Exercise: comparing change in volume per atom, distance to the site's neighbours and density of states near the Fermi level across point defects in crystals that contain molybdenum

We start from a table of 7 point defects in crystals that contain molybdenum. For each one it gives the change in volume per atom, distance to the site's neighbours and density of states near the Fermi level, as calculated with r2SCAN in VASP.

| crystal | crystal structure | defect | change in volume (%) | mean distance to neighbours (Å) | DOS within 0.4 eV of the Fermi level (states/eV per atom) |
|---|---|---|---|---|---|
| NbMoC2 | P-3m1 | 11.1% Ta | 0.0 | 2.263 | 0.58 |
| TiMoN2 | P3m1 | V-doped, cell of 32 atoms | -0.7 | 2.155 | 0.51 |
| Mo3Si | Pm-3n | Ge-doped, cell of 32 atoms | 0.4 | 2.755 | 0.46 |
| MoN | P6_3/mmc | 6.25% O | 0.3 | 2.232 | 0.43 |
| W2MoN3 | P-62c | Sn-doped, cell of 36 atoms | 3.0 | 2.438 | 0.43 |
| TaNb2Al12Mo | Pmmm | 4.17% Ge | 0.0 | 2.826 | 0.30 |
| Re3MoO12 | Pmmm | V-doped, cell of 32 atoms | -0.3 | 1.875 | 0.17 |

In this table, the density of states near the Fermi level and the distance to the site's neighbours show no clear relation.